## Densities of states near the Fermi level of crystals of space group R3m that contain nitrogen

rev-vdW-DF2 calculations in CP2K gave the densities of states near the Fermi level listed here for 11 crystals of space group R3m that contain nitrogen. Structures come from an earlier relaxation with r2SCAN. The mean atomic mass column is derived from the formula, not computed.

```
crystal     mean atomic mass (u)  DOS within 0.2 eV of the Fermi level (states/eV per atom)
In5As2PN2                     78                                                       0.12
ZrHfCN                        74                                                       0.24
HfVCN                         64                                                       0.45
Zr3HfC3N                      63                                                       0.17
Ga2In2AsN3                    61                                                       0.08
Ga5As2PN2                     56                                                       0.08
ZrNbCN                        53                                                       0.33
TiNb3CN3                      48                                                       0.36
ZrVCN                         42                                                       0.46
ZrTiCN                        41                                                       0.31
B5As2PN2                      26                                                       0.04
```

The mean atomic mass says little about the density of states near the Fermi level in this set of crystals. Compare HfVCN and Zr3HfC3N: nearly equal mean atomic mass (64 u, 63 u), clearly different density of states near the Fermi level (0.45 states/eV per atom, 0.17 states/eV per atom).

Averaged over the 7 crystals that contain carbon, the density of states near the Fermi level is 0.33 states/eV per atom. For the others it is 0.08 states/eV per atom. ZrVCN has the highest density of states near the Fermi level in the table, 0.46 states/eV per atom, and B5As2PN2 the lowest density of states near the Fermi level, 0.04 states/eV per atom. Some of these crystals exist only on paper, and calculations like these cannot tell whether all of them can be made.